Calculated net spin moment per atom and mean nearest-neighbour distance of films with (001) faces

We begin with a table of 13 films with (001) faces and their net spin moment per atom and mean nearest-neighbour distance. The values come from calculations with PBEsol, carried out in GPAW.

| crystal | crystal structure | film | net moment per atom (μB) | mean nearest-neighbour distance (Å) |
|---|---|---|---|---|
| MnSi(001) | P2_13 | 4.5 Å | 1.06 | 2.339 |
| MnS2(001) | Fd-3m | 9.3 Å | 0.89 | 2.247 |
| Fe(001) | bcc | 11.2 Å | 2.40 | 2.422 |
| ZrTiCu(001) | – | 11 Å, Ti at the surface | 0.53 | 2.690 |
| NiCu(001) | P4/nmm | 21.1 Å | 0.19 | 2.454 |
| Co3Cu2(001) | – | 9 Å, Cu at the surface | 0.96 | 2.451 |
| FeSi(001) | P2_13 | 8.8 Å | 0.25 | 2.288 |
| NiCu4Ru2(001) | – | 8 Å, Ru at the surface | 0.20 | 2.497 |
| FeB(001) | Pnma | 7.9 Å | 0.80 | 1.910 |
| MnAu2(001) | I4/mmm | 4.3 Å | 1.49 | 2.770 |
| ZrHfCu(001) | – | 11 Å, Hf at the surface | 0.31 | 2.764 |
| CoAg(001) | – | 8 Å, Co at the surface | 0.95 | 2.631 |
| CoCu2(001) | I4/mmm | 22.0 Å | 0.53 | 2.459 |

- The net spin moment per atom ranges from 0.19 μB for NiCu(001) to 2.40 μB for Fe(001).
- For these crystals the net spin moment per atom does not follow the mean nearest-neighbour distance in any clear way.
- A similar mean nearest-neighbour distance does not mean a similar net spin moment per atom. Fe(001) (2.422 Å) and Co3Cu2(001) (2.451 Å) show this, with net spin moments per atom of 2.40 μB and 0.96 μB.